Here we collect density of states near the Fermi level, volume per atom and density of 7 crystals of space group Pmc2_1, each value calculated with PBE using Quantum ESPRESSO.

```
crystal  DOS within 0.2 eV of the Fermi level (states/eV per atom)  volume per atom (Å³)  density (g/cm³)
AlNi2As                                                       0.38                 13.62             6.68
PtIrGe2                                                       0.17                 16.34            13.53
IrRuGe2                                                       0.44                 15.22            11.96
FeCoB2                                                        0.55                  7.85             7.22
TaNbP2                                                        0.42                 18.36             7.59
NiPdSi2                                                       0.26                 13.63             6.74
HfTiSi2                                                       0.28                 16.16             7.26
```

We see a general tendency for a larger volume per atom to go with a higher density. AlNi2As and FeCoB2 do not fit the tendency. With the larger volume per atom (13.62 Å³ against 7.85 Å³), AlNi2As still has the lower density (6.68 g/cm³ against 7.22 g/cm³). Mean atomic mass over volume per atom gives the density. In units of u and Å³, the quotient needs a factor of 1.6605 to give g/cm³. A close match in volume per atom (16.34 Å³ for PtIrGe2, 16.16 Å³ for HfTiSi2) goes with a clear difference in density (13.53 g/cm³ against 7.26 g/cm³). PtIrGe2 has the highest density in the table, at 13.53 g/cm³, and AlNi2As the lowest, at 6.68 g/cm³.